Point defects in crystals that contain tin compared by distance to the site's neighbours and change in volume per atom

Values for distance to the site's neighbours and change in volume per atom of 9 point defects in crystals that contain tin come from optB88-vdW calculations run in CP2K 2026.2.

```
crystal      crystal structure                      defect  mean distance to neighbours (Å)  change in volume (%)
CdSnO3                    C2/m                    16.7% Sb                            2.111                  1.58
Ga4SnO8                   C2/m  Pb-doped, cell of 26 atoms                            2.194                  4.02
SnC                   wurtzite  Sb-doped, cell of 36 atoms                            2.240                  0.95
CuAgHgSnTe4                I-4  Pd-doped, cell of 40 atoms                            2.660                  0.51
Sn                     diamond  Si-doped, cell of 32 atoms                            2.699                 -1.74
SiGe5Sn2                  P3m1  Sb-doped, cell of 32 atoms                            2.805                  2.44
GeSn                      P3m1  Sb-doped, cell of 24 atoms                            2.812                  2.54
SiSn                      Pmma                    6.25% Sb                            2.822                  2.71
YNbNi2Sn2                  R3m  Ca-doped, cell of 24 atoms                            3.027                  0.44
```

I see no consistent link between the change in volume per atom and the distance to the site's neighbours in these data. The distance to the site's neighbours ranges from 2.111 Å for CdSnO3 with 16.7% Sb to 3.027 Å for Ca-doped YNbNi2Sn2.